The following table holds calculated values of the distance to the site's neighbours and change in volume per atom for 12 point defects in crystals that contain selenium. The calculations were done with PET-MAD-S 1.6 in UPET.

```
crystal     crystal structure                                          defect  mean distance to neighbours (Å)  change in volume (%)
Sr5Si2Se               P4/mmm                                          20% La                           3.3210                  -4.3
BaTeSe                     Cc                                          25% Cl                           2.9671                  -4.2
CdHgTeSe                 P3m1                      Cu-doped, cell of 36 atoms                           2.5248                  -2.0
MgCd6Te6Se                 Cm                                        16.7% In                           2.7993                   1.4
Zn2CdSe3               P6_3mc                      Ga-doped, cell of 36 atoms                           2.4652                   0.3
Cd2SeS                   P3m1                                        8.33% As                           2.5589                   0.1
Ti3Se4                 P6_3/m                      Zr-doped, cell of 28 atoms                           2.6766                   1.8
ZnHgSeS                   R3m  25% Au, +3% biaxial strain in the (0001) plane                           2.5548                  -1.1
Na2LiCuSe2              P-6m2                      Br-doped, cell of 54 atoms                           2.7982                   1.3
K3BaSe2Cl              P4/mmm                       I-doped, cell of 28 atoms                           3.4321                   2.1
Pb8Te4Se3S               C2/m                                          25% Bi                           3.2005                   0.7
Cu2ZnSnSe4              I-42m                                        12.5% Pt                           2.4768                   0.7
```

Within this table, the distance to the site's neighbours gives no clear indication of the change in volume per atom. The change in volume per atom ranges from -4.3 % for Sr5Si2Se with 20% La to 2.1 % for I-doped K3BaSe2Cl.